### Log entry, point defects in crystals that contain yttrium: outward shift of the neighbours, maximum shift of a host atom and defect formation energy

We ran LDA calculations in VASP on 17 point defects in crystals that contain yttrium and collected their outward shift of the neighbours, maximum shift of a host atom and defect formation energy in the table below.

| crystal | crystal structure | defect | mean outward shift of neighbours (Å) | max. shift of a host atom (Å) | defect formation energy (eV) |
|---|---|---|---|---|---|
| YScSi2O7 | C2 | Si vacancy, cell of 32 atoms | -0.22 | 1.375 | 13.9 |
| YScTa2O8 | P2 | Ta vacancy (site 2 of 2), cell of 23 atoms | 0.32 | 0.547 | 18.5 |
| YPt2 | cubic Laves | Pt-on-Y antisite, cell of 24 atoms | -0.05 | 0.339 | 3.5 |
| YNbO4 | P2_1 | O vacancy (next to 2 Nb, 4 O and 2 Y), cell of 23 atoms | -0.05 | 0.202 | 5.9 |
| YScInN3 | P3m1 | Y vacancy, cell of 23 atoms | 0.14 | 0.164 | 8.9 |
| YSc2AlN4 | R3m | Al vacancy, cell of 31 atoms | 0.13 | 0.148 | 8.2 |
| YAl2In2N5 | R3m | Al-on-In antisite (site 2 of 2), cell of 40 atoms | -0.13 | 0.138 | -2.4 |
| YScN2 | C2/m | N vacancy (next to 2 Sc and 4 Y), cell of 23 atoms | 0.06 | 0.128 | 3.9 |
| Y3ScO6 | R3 | O vacancy (site 1 of 2), cell of 29 atoms | 0.07 | 0.118 | 7.3 |
| YSc2N3 | P4/mmm | N vacancy (next to 6 Sc), cell of 47 atoms | 0.10 | 0.117 | 3.8 |
| YSc5N6 | C2/m | N vacancy (next to 6 Sc), cell of 35 atoms | 0.09 | 0.104 | 3.8 |
| YSc4InN6 | Cmmm | N vacancy (site 1 of 4), cell of 23 atoms | 0.03 | 0.102 | 2.3 |
| Li2Y | cubic Laves | Li vacancy, cell of 23 atoms | -0.09 | 0.096 | 1.0 |
| YPtBi | half-Heusler | Bi vacancy, cell of 23 atoms | 0.10 | 0.095 | 3.6 |
| Y2Sc3AlN6 | P3m1 | Y-on-Sc antisite (site 3 of 3), cell of 36 atoms | 0.08 | 0.095 | 0.7 |
| LaYO3 | P3m1 | La-on-Y antisite, cell of 30 atoms | 0.08 | 0.087 | 0.4 |
| YCu4Pt | F-43m | Cu-on-Y antisite, cell of 24 atoms | -0.07 | 0.083 | 3.1 |

Where the defect formation energy is higher, the maximum shift of a host atom is usually larger too. Take the Bi vacancy in YPtBi (defect formation energy 3.6 eV, maximum shift of a host atom 0.095 Å) and the Al-on-In antisite in YAl2In2N5 (defect formation energy -2.4 eV, maximum shift of a host atom 0.138 Å). The first has the higher defect formation energy, but its maximum shift of a host atom is smaller, which goes against the trend. The O vacancy in Y3ScO6 and the Pt-on-Y antisite in YPt2 are another exception: the O vacancy in Y3ScO6 has the higher defect formation energy (7.3 eV against 3.5 eV), yet its maximum shift of a host atom is smaller (0.118 Å against 0.339 Å). The defect formation energy ranges from -2.4 eV for the Al-on-In antisite in YAl2In2N5 up to 18.5 eV for the Ta vacancy in YScTa2O8.